# The maximum shift of a host atom, outward shift of the neighbours and defect formation energy of oxygen vacancies

The table lists 7 oxygen vacancies with their maximum shift of a host atom, outward shift of the neighbours and defect formation energy. All values were calculated with r2SCAN in VASP 6.6.1.

| crystal | crystal structure | defect | max. shift of a host atom (Å) | mean outward shift of neighbours (Å) | defect formation energy (eV) |
|---|---|---|---|---|---|
| AgReO4 | I4_1/a | O vacancy, cell of 23 atoms | 1.44 | 0.0 | 3.71 |
| TiGeO4 | P-42_1m | O vacancy (next to 2 Ge and 1 Ti), cell of 23 atoms | 0.34 | 0.0 | 4.82 |
| MgZn2Cd3O6 | P3m1 | O vacancy (site 3 of 6), cell of 35 atoms | 0.31 | -0.2 | 2.49 |
| HfTiAl4O10 | Amm2 | O vacancy (next to 3 Al and 1 Ti), cell of 47 atoms | 0.16 | 0.0 | 6.93 |
| ScBiSO2 | P-6m2 | O vacancy (4-fold site), cell of 29 atoms | 0.12 | -0.1 | 3.69 |
| IrRuO4 | P-42_1m | O vacancy (next to 1 Ir and 2 Ru), cell of 23 atoms | 0.11 | -0.1 | 4.04 |
| ScInO3 | R3m | O vacancy (site 1 of 3), cell of 34 atoms | 0.03 | 0.0 | 6.67 |

Of all crystals in the table, the O vacancy in HfTiAl4O10 has the highest defect formation energy and the O vacancy in MgZn2Cd3O6 the lowest. In general, a higher defect formation energy goes with a larger outward shift of the neighbours. The O vacancy in IrRuO4 and the O vacancy in AgReO4 break the tendency. With 4.04 eV, the O vacancy in IrRuO4 has a higher defect formation energy than the O vacancy in AgReO4, which has 3.71 eV. Yet the outward shift of the neighbours of the O vacancy in IrRuO4, -0.1 Å, is smaller than that of the O vacancy in AgReO4, 0.0 Å. A similar defect formation energy does not mean a similar outward shift of the neighbours. The O vacancy in AgReO4 has 3.71 eV and the O vacancy in ScBiSO2 has 3.69 eV, but their outward shifts of the neighbours are 0.0 Å and -0.1 Å.

All defects here are neutral. The energies refer to exchange of atoms with the pure elements.